Table of bulk modulus, effective hole mass and transverse speed of sound for crystals of space group I-4m2 that contain tellurium

The table lists 8 crystals of space group I-4m2 that contain tellurium with their bulk modulus, effective hole mass and transverse speed of sound. Every value comes from my PBEsol calculations in the unnamed code.

```
crystal	bulk modulus (GPa)	hole mass (mₑ)	transverse speed of sound (km/s)
Mg5Te4S	39	0.458	1.843
Mg2Zn2CdTe5	42	0.280	1.785
MgZn2Hg2Te5	44	0.106	1.614
ZnCd4Te4Se	45	0.144	1.646
MgZn4Te5	47	0.226	1.954
Zn3Te2Se	54	0.185	2.116
Be4CdTe5	56	0.313	2.416
Al2CuAsTe2	62	0.236	2.435
```

Where the transverse speed of sound is higher, the bulk modulus is mostly higher as well. One case that goes against this is Mg5Te4S and MgZn2Hg2Te5: Mg5Te4S has the higher transverse speed of sound of the two (1.843 km/s against 1.614 km/s), yet its bulk modulus of 39 GPa is lower than the 44 GPa of MgZn2Hg2Te5. If I take only the 5 crystals that contain zinc, the transverse speed of sound averages 1.823 km/s. The others average 2.231 km/s.